Calculated values of maximum zone-centre phonon frequency without LO shift and volume per atom are reported here for 10 crystals that contain silicon. They were obtained with VASP at the LDA level. Whether each of these crystals can actually be prepared is not addressed by the calculations, and several exist only as theoretical structures.

```json
[
  {"crystal": "SiGe3", "structure": "R3m", "max. phonon at Γ, no LO shift (cm⁻¹)": 397.14, "volume per atom (Å³)": 21.8},
  {"crystal": "Zn3SiTe", "structure": "Pmmm", "max. phonon at Γ, no LO shift (cm⁻¹)": 365.73, "volume per atom (Å³)": 20.5},
  {"crystal": "SiC", "structure": "Pmma", "max. phonon at Γ, no LO shift (cm⁻¹)": 1014.75, "volume per atom (Å³)": 10.4},
  {"crystal": "Si3Ge", "structure": "P2/m", "max. phonon at Γ, no LO shift (cm⁻¹)": 497.26, "volume per atom (Å³)": 20.3},
  {"crystal": "HfPtSi", "structure": "half-Heusler", "max. phonon at Γ, no LO shift (cm⁻¹)": 267.55, "volume per atom (Å³)": 18.1},
  {"crystal": "ScTaSi2O8", "structure": "I-4m2", "max. phonon at Γ, no LO shift (cm⁻¹)": 1050.19, "volume per atom (Å³)": 10.2},
  {"crystal": "OsSi", "structure": "P2_13", "max. phonon at Γ, no LO shift (cm⁻¹)": 481.92, "volume per atom (Å³)": 13.3},
  {"crystal": "YIr2Si2", "structure": "I4/mmm", "max. phonon at Γ, no LO shift (cm⁻¹)": 509.16, "volume per atom (Å³)": 16.0},
  {"crystal": "HfSiN2O", "structure": "Cc", "max. phonon at Γ, no LO shift (cm⁻¹)": 1016.79, "volume per atom (Å³)": 14.8},
  {"crystal": "CaZnSi2O6", "structure": "C2/c", "max. phonon at Γ, no LO shift (cm⁻¹)": 1043.40, "volume per atom (Å³)": 10.7}
]
```

The values of volume per atom span the interval between 10.2 Å³, for ScTaSi2O8, and 21.8 Å³, for SiGe3. As a rule, though not in every case, the maximum zone-centre phonon frequency without LO shift is lower for crystals whose volume per atom is larger. SiGe3 and HfPtSi provide a counterexample. The volume per atom of SiGe3 is larger (21.8 Å³ against 18.1 Å³), but the maximum zone-centre phonon frequency without LO shift of SiGe3 is higher (397.14 cm⁻¹ against 267.55 cm⁻¹). A mean volume per atom of 11.9 Å³ is found for the 3 crystals that contain oxygen, and a mean of 17.2 Å³ for all others.